Overview of the calculated change in volume per atom and distance to the site's neighbours of point defects in crystals that contain selenium

For 10 point defects in crystals that contain selenium, the change in volume per atom and distance to the site's neighbours were calculated with rev-vdW-DF2. The calculations were performed with Quantum ESPRESSO 7.5, and the results are collected in the table.

| crystal | crystal structure | defect | change in volume (%) | mean distance to neighbours (Å) |
|---|---|---|---|---|
| PdSe2 | Pa-3 | 25% Co | -5.588 | 2.41 |
| SnSe | Pnma | 25% Al | -3.318 | 2.56 |
| TiMoSe4 | P-6m2 | 11.1% Nb | 0.006 | 2.58 |
| GeSb2Te2Se2 | R3m | Cl-doped, cell of 28 atoms | 0.563 | 3.09 |
| Mo2TeSe2S | P3m1 | 12.5% Br | 0.689 | 2.67 |
| Ge4Se3S | Pm | 12.5% Sb | 1.821 | 2.81 |
| PbSe | rock salt | 6.25% I | 1.905 | 3.28 |
| GeBi2Te2Se2 | R3m | I-doped, cell of 28 atoms | 1.993 | 3.30 |
| Ti2TeSe2S | P3m1 | Sb-doped, cell of 24 atoms | 2.113 | 2.92 |
| W4Te7Se | P3m1 | Sb-doped, cell of 36 atoms | 2.736 | 2.90 |

The distance to the site's neighbours is largest for I-doped GeBi2Te2Se2 (3.30 Å) and smallest for PdSe2 with 25% Co (2.41 Å). Where the change in volume per atom is larger, the distance to the site's neighbours is mostly larger too. This trend is not followed by Sb-doped W4Te7Se and PbSe with 6.25% I. For Sb-doped W4Te7Se, the change in volume per atom is 2.736 % and the distance to the site's neighbours is 2.90 Å, while for PbSe with 6.25% I they are 1.905 % and 3.28 Å. Thus the change in volume per atom of Sb-doped W4Te7Se is larger, but its distance to the site's neighbours is smaller. Averaged over the 3 crystals that contain germanium, the distance to the site's neighbours is 3.07 Å. For the other crystals, the average is 2.76 Å.